Set: 10 crystals of space group P4/mmm. Quantities: elastic constant C33 and bulk modulus. Source: PBE calculations in GPAW.

| crystal | C33 (GPa) | bulk modulus (GPa) |
|---|---|---|
| NiCu | 216 | 170 |
| NaCuI2 | 41 | 26 |
| Sc2PBr3 | 157 | 54 |
| ZrNbC2 | 593 | 262 |
| NaCuF2 | 97 | 62 |
| CaMgHf2P4 | 240 | 99 |
| NaCuCl2 | 60 | 38 |
| Mg2CdPI2Cl | 75 | 42 |
| CuAu | 152 | 140 |
| NaCuBr2 | 51 | 32 |

Of all entries, ZrNbC2 shows the highest elastic constant C33, 593 GPa. At the other end is NaCuI2, with 41 GPa. A higher bulk modulus usually goes with a higher elastic constant C33 in this table. Compare NiCu and CaMgHf2P4. NiCu has the higher bulk modulus, 170 GPa against 99 GPa. Its elastic constant C33, 216 GPa, is still lower than the 240 GPa of CaMgHf2P4. Split the table by whether the crystals contain sodium. The 4 that do have a mean elastic constant C33 of 62 GPa. The others have 239 GPa.